For 12 point defects in crystals that contain tantalum, maximum shift of a host atom and defect formation energy were computed with PET-MAD-S 1.6, using UPET 0.3.1, and are collected below.

```
crystal	crystal structure	defect	max. shift of a host atom (Å)	defect formation energy (eV)
TaSi4C5	P3m1	Si-on-Ta antisite, cell of 40 atoms	0.17	-0.415
ZrHf2Ta3N6	P3m1	Hf-on-Ta antisite (site 1 of 3), cell of 48 atoms	0.03	-1.160
ZrTaC2	P4/mmm	Ta-on-Zr antisite, cell of 32 atoms	0.05	0.501
TiTa3C4	Cmmm	Ti-on-Ta antisite (site 2 of 2), cell of 32 atoms	0.03	-0.893
TaAl6Cu2Mo2	Cm	Ta-on-Mo antisite (next to 8 Al, 3 Cu and 1 Mo), cell of 33 atoms	0.05	0.070
TaMo3Se8	–	Se vacancy (site 4 of 4), sheet, cell of 35 atoms	0.12	2.918
Ta4C3	R3m	C vacancy (site 3 of 3), cell of 27 atoms	0.11	0.688
TaC	WC type	Ta vacancy, cell of 35 atoms	0.65	3.811
Ta3B2	P4/mbm	C interstitial, cell of 31 atoms	0.30	1.135
TaSi2	P6_222	N interstitial, cell of 28 atoms	0.35	1.450
TiTaC	P3m1	Ti-on-Ta antisite, cell of 27 atoms	0.01	-0.097
Ta3NbC4	Pmmm	C vacancy (site 2 of 3), cell of 31 atoms	0.07	0.555
```

Of all entries, the Ta vacancy in TaC comes out with the highest defect formation energy (3.811 eV) and the Hf-on-Ta antisite in ZrHf2Ta3N6 with the lowest defect formation energy (−1.160 eV). There is a general tendency for a higher defect formation energy to come with a larger maximum shift of a host atom. Compared with the Si-on-Ta antisite in TaSi4C5, the Ta-on-Zr antisite in ZrTaC2 has a higher defect formation energy, 0.501 eV against −0.415 eV, and nevertheless a smaller maximum shift of a host atom, 0.05 Å against 0.17 Å.

The defects are neutral, and their energies are for atoms exchanged with the pure elements.